### Calculated values of minimum direct gaps for crystals that contain germanium

We calculated the minimum direct gaps of 11 crystals that contain germanium with mBJ, using VASP, and collect the results in the table below. The crystal structures used in these calculations had been relaxed beforehand with r2SCAN. The mean atomic mass is included for reference and is fixed by the formula, independent of the calculations.

| crystal | structure | mean atomic mass (u) | minimum direct gap (eV) |
|---|---|---|---|
| Y2SiGeO7 | Cm | 36 | 6.808 |
| GeTe2O6 | P2_1/c | 47 | 5.136 |
| GeN2 | Pa-3 | 34 | 4.164 |
| Ge3N4 | P31c | 39 | 3.792 |
| ZrTiGe2O6 | P4mm | 38 | 3.204 |
| Ag2GePbS4 | Ama2 | 78 | 2.089 |
| Ag4SiGeS6 | P1 | 60 | 1.766 |
| Si5Ge3 | Cm | 45 | 1.112 |
| Cu2HgGeS4 | I-42m | 66 | 0.608 |
| Ge4Sn4Te7Se | Cm | 109 | 0.598 |
| SiGe2Sn | Cm | 73 | 0.578 |

The largest minimum direct gap in the table belongs to Y2SiGeO7 (6.808 eV) and the smallest minimum direct gap to SiGe2Sn (0.578 eV). The mean atomic mass and the minimum direct gap are inversely correlated: where the mean atomic mass is higher, the minimum direct gap is usually smaller. This trend is not without exceptions. GeTe2O6 has a higher mean atomic mass than ZrTiGe2O6 (47 u against 38 u), yet its minimum direct gap is larger (5.136 eV against 3.204 eV). A mean minimum direct gap of 5.049 eV is found for the 3 crystals that contain oxygen, and one of 1.838 eV for all others.